Calculated Poisson's ratio, Young's modulus, effective hole mass and band gap for 9 crystals that contain selenium follow. Method: PBE+D3(BJ), program: VASP 6.6.1.

| crystal | structure | Poisson's ratio | Young's modulus (GPa) | hole mass (mₑ) | band gap (eV) |
|---|---|---|---|---|---|
| NbSeSBr2 | Cm | 0.2513 | 38.7 | 1.667 | 1.04 |
| Mo2TeSeS2 | R3m | 0.2158 | 102.8 | 0.883 | 0.41 |
| La2Se3 | R-3m | 0.3319 | 30.6 | 0.802 | 1.84 |
| Cu2WSe2S2 | Fmm2 | 0.2219 | 53.7 | 0.704 | 1.18 |
| Hf3SeS5 | R3 | 0.2105 | 67.8 | 0.623 | 0.76 |
| Zr3SeS5 | P3m1 | 0.2147 | 67.2 | 0.304 | 0.35 |
| ZrHfSeS3 | P3m1 | 0.2130 | 67.4 | 0.298 | 0.40 |
| In2SeS | P6_3mc | 0.2768 | 37.9 | 0.202 | 0.57 |
| Sb2TeSeS | P2/m | 0.2353 | 59.9 | 0.177 | 0.38 |

The table shows Poisson's ratio falling as Young's modulus rises. Crystals with a higher Young's modulus mostly have a lower Poisson's ratio. Compare Mo2TeSeS2 and ZrHfSeS3: Young's modulus is 102.8 GPa and 67.4 GPa, Poisson's ratio is 0.2158 and 0.2130. So Mo2TeSeS2 has the higher Young's modulus but the higher Poisson's ratio. Mo2TeSeS2 has the highest Young's modulus, 102.8 GPa. La2Se3 has the lowest, 30.6 GPa. As usual for PBE+D3(BJ), the band gaps here are likely smaller than measured ones.